# The volume per atom, density, band gap and formation energy of crystals of space group P3m1

We computed the volume per atom, density, band gap and formation energy of 18 crystals of space group P3m1 at the r2SCAN+D3(BJ) level in the unnamed code, and the table gathers the values.

<table>
<tr><th>crystal</th><th>volume per atom (Å³)</th><th>density (g/cm³)</th><th>band gap (eV)</th><th>formation energy (eV/atom)</th></tr>
<tr><td>YScGaN3</td><td>11.6</td><td>5.84</td><td>1.17</td><td>−1.43</td></tr>
<tr><td>TiPtSe3S</td><td>21.3</td><td>6.66</td><td>0.00</td><td>−0.92</td></tr>
<tr><td>AlGa2As2P</td><td>21.7</td><td>4.43</td><td>1.58</td><td>−0.53</td></tr>
<tr><td>Zn4Hg4SeS7</td><td>22.7</td><td>6.25</td><td>0.51</td><td>−0.59</td></tr>
<tr><td>PtMoTe2Se2</td><td>23.3</td><td>8.38</td><td>0.00</td><td>−0.21</td></tr>
<tr><td>HfSn2SeS5</td><td>23.3</td><td>5.18</td><td>1.07</td><td>−1.00</td></tr>
<tr><td>ZrSn2SeS5</td><td>23.4</td><td>4.47</td><td>1.00</td><td>−0.99</td></tr>
<tr><td>TiMoTe2Se2</td><td>23.8</td><td>6.47</td><td>0.00</td><td>−0.71</td></tr>
<tr><td>Zr2Hf3Se7S3</td><td>24.5</td><td>6.19</td><td>0.55</td><td>−1.66</td></tr>
<tr><td>Al3Ga5Se8</td><td>24.6</td><td>4.47</td><td>1.38</td><td>−0.74</td></tr>
<tr><td>Zn5CdTe5O</td><td>26.3</td><td>5.75</td><td>0.28</td><td>−0.50</td></tr>
<tr><td>GaIn3Se3S</td><td>27.5</td><td>5.15</td><td>0.96</td><td>−0.67</td></tr>
<tr><td>Lu2Bi2AsCl</td><td>28.3</td><td>8.59</td><td>0.00</td><td>−0.75</td></tr>
<tr><td>ScAlTe3</td><td>31.4</td><td>4.80</td><td>0.60</td><td>−0.74</td></tr>
<tr><td>Cd4Hg2Te3Se3</td><td>31.6</td><td>6.44</td><td>0.00</td><td>−0.47</td></tr>
<tr><td>Y2Bi2SbCl</td><td>31.9</td><td>6.54</td><td>0.00</td><td>−0.70</td></tr>
<tr><td>Hg3Te2Se</td><td>32.9</td><td>7.88</td><td>0.00</td><td>−0.18</td></tr>
<tr><td>Bi5SbTe7Se2</td><td>33.2</td><td>7.40</td><td>0.23</td><td>−0.28</td></tr>
</table>

Looking at the density, the largest value belongs to Lu2Bi2AsCl (8.59 g/cm³) and the smallest to AlGa2As2P (4.43 g/cm³). Crystals with a larger band gap tend to have a lower density, though not necessarily without exceptions. One exception is given by YScGaN3 and ScAlTe3: the band gap is larger for YScGaN3 (1.17 eV) than for ScAlTe3 (0.60 eV), while the density is higher for YScGaN3 (5.84 g/cm³) than for ScAlTe3 (4.80 g/cm³). Bi5SbTe7Se2 and Cd4Hg2Te3Se3 form a further exception. At 0.23 eV, Bi5SbTe7Se2 has a larger band gap than Cd4Hg2Te3Se3, which reaches 0.00 eV. Its density, however, is higher than that of Cd4Hg2Te3Se3, with 7.40 g/cm³ against 6.44 g/cm³. Splitting the table, we find a mean density of 4.57 g/cm³ for the 3 crystals that contain aluminium and of 6.48 g/cm³ for all others.